## Minimum direct gap, effective electron mass and effective hole mass of crystals of four elements

This table holds calculated minimum direct gap, effective electron mass and effective hole mass for 13 crystals of four elements. The method is LDA, the program SIESTA. These calculations use structures previously relaxed with PBE. Mean atomic masses are taken from the formulas, not from the calculations.

```
crystal,structure,minimum direct gap (eV),electron mass (mₑ),mean atomic mass (u),hole mass (mₑ)
YScAl2N4,Pmm2,0.822,0.346,30,0.41
Sc2InBN4,I-4m2,0.561,0.582,34,0.49
ZrHfSnO6,P3m1,2.792,0.665,54,0.97
Zn2CdSnO4,C2/m,1.154,0.419,53,1.75
Sc2AlInN4,Cm,1.512,0.514,36,0.47
Al4Sb2AsP,P1,0.642,0.143,57,0.21
Y2GaInO6,P-6m2,2.345,0.362,46,1.19
ZrTiPb2O6,Amm2,2.183,0.326,65,0.59
YMg4NbO8,I-4,3.018,0.517,29,3.71
AlGaInP3,P3m1,0.922,0.106,51,0.21
ZrSiGe2O6,P4/mmm,1.230,0.226,36,1.49
LiYZr2O6,Amm2,3.838,0.546,37,1.71
NaLiNb2O6,R3,3.118,1.411,31,2.77
```

Crystals with a larger effective hole mass mostly have a larger minimum direct gap as well. Compare Zn2CdSnO4 with ZrHfSnO6: effective hole mass 1.75 mₑ against 0.97 mₑ, minimum direct gap 1.154 eV against 2.792 eV. The effective hole mass of Zn2CdSnO4 is larger, and still its minimum direct gap is smaller. Sc2InBN4 is a further exception: its effective hole mass is larger than that of AlGaInP3 (0.49 mₑ against 0.21 mₑ), yet its minimum direct gap is smaller (0.561 eV against 0.922 eV). The 8 crystals that contain oxygen have a mean effective hole mass of 1.77 mₑ, the others one of 0.36 mₑ.

The calculations do not settle whether these crystals can be made, and some of them have never existed outside paper.